Calculated minimum direct gaps for crystals that contain oxygen

We calculated the minimum direct gaps of 16 crystals that contain oxygen with TPSS. The runs were done in VASP. The table below collects the results. Structural relaxation preceded these calculations and used r2SCAN. The mean atomic mass follows from the composition. It is not an output of the calculations.

| crystal | structure | mean atomic mass (u) | minimum direct gap (eV) |
|---|---|---|---|
| CaTiO3 | cubic perovskite | 27 | 2.47 |
| Sr2ScNbO6 | P4/mmm | 41 | 0.94 |
| Y2O3 | Ia-3 | 45 | 4.30 |
| WMoO6 | Cmmm | 47 | 0.25 |
| SrCaZrHfO6 | F-43m | 49 | 3.63 |
| BaTi2PbO6 | Pmm2 | 54 | 2.25 |
| YTaO4 | P2/c | 56 | 4.56 |
| YTaO4 | P-4m2 | 56 | 2.90 |
| Hf2TiO6 | P-3m1 | 56 | 2.08 |
| Hf3TiO8 | P-4m2 | 59 | 2.44 |
| Ba2ZrHfO6 | P4/mmm | 64 | 3.64 |
| HfO2 | rutile | 70 | 4.10 |
| HfO2 | P4_2/mnm | 70 | 4.10 |
| TaNO | P2_1/c | 70 | 2.20 |
| Hf2TaIrO8 | Cmm2 | 72 | 1.05 |
| ScTaPb2O6 | P4/mmm | 74 | 2.08 |

The table gives no clear link between the mean atomic mass and the minimum direct gap. We separate the 3 crystals that contain yttrium from the rest. Their mean minimum direct gap is 3.92 eV, against 2.40 eV for the others. The minimum direct gap spans from 0.25 eV for WMoO6 to 4.56 eV for YTaO4 (P2/c).